### Calculated mean nearest-neighbour distance, density and minimum direct gap of crystals of space group C2/c

Here are the mean nearest-neighbour distance, density and minimum direct gap of 20 crystals of space group C2/c, as obtained from PBEsol calculations with VASP.

```
crystal    mean nearest-neighbour distance (Å)  density (g/cm³)  minimum direct gap (eV)
TaBiO4                                    2.00             9.61                    3.126
BiSbO4                                    2.02             8.37                    2.759
AlCuW2O8                                  1.87             7.81                    1.059
ScAuO3                                    2.01             7.59                    1.014
CaPb2O5                                   2.11             7.22                    0.462
Li2PbO3                                   2.15             6.97                    1.232
Ba2ZnO3                                   2.20             6.33                    2.904
InAuS3                                    2.40             6.31                    0.564
HfMo2O8                                   1.83             5.92                    2.947
Sc3InN4                                   2.21             5.50                    1.060
K2Bi4S7                                   2.65             5.17                    1.319
LuYSi2O7                                  1.74             5.10                    4.704
Ge2SnO6                                   1.78             4.97                    2.328
Mg2Te3O8                                  1.93             4.96                    3.401
LuAlSi2O7                                 1.70             4.95                    4.304
TiGe2O6                                   1.76             4.13                    3.177
Al2SiO5                                   1.79             3.95                    5.778
Al2Si2O7                                  1.65             3.16                    5.102
Na3BS3                                    2.24             2.06                    2.609
NaSi                                      2.66             1.84                    1.215
```

The extremes of the minimum direct gap are Al2SiO5 at 5.778 eV and CaPb2O5 at 0.462 eV. There is a tendency for the minimum direct gap to be smaller where the mean nearest-neighbour distance is larger. Ba2ZnO3 and AlCuW2O8 go against this: the mean nearest-neighbour distance of Ba2ZnO3 is larger (2.20 Å against 1.87 Å), yet its minimum direct gap is larger (2.904 eV against 1.059 eV). K2Bi4S7 and CaPb2O5 are another exception: K2Bi4S7 has the larger mean nearest-neighbour distance (2.65 Å against 2.11 Å), yet its minimum direct gap is larger, at 1.319 eV compared with 0.462 eV for CaPb2O5. TiGe2O6 and Al2SiO5 have nearly the same mean nearest-neighbour distance (1.76 Å and 1.79 Å), but clearly different minimum direct gaps: 3.177 eV and 5.778 eV. For the 5 crystals that contain silicon, the mean minimum direct gap comes to 4.221 eV, compared with 1.997 eV for all other entries.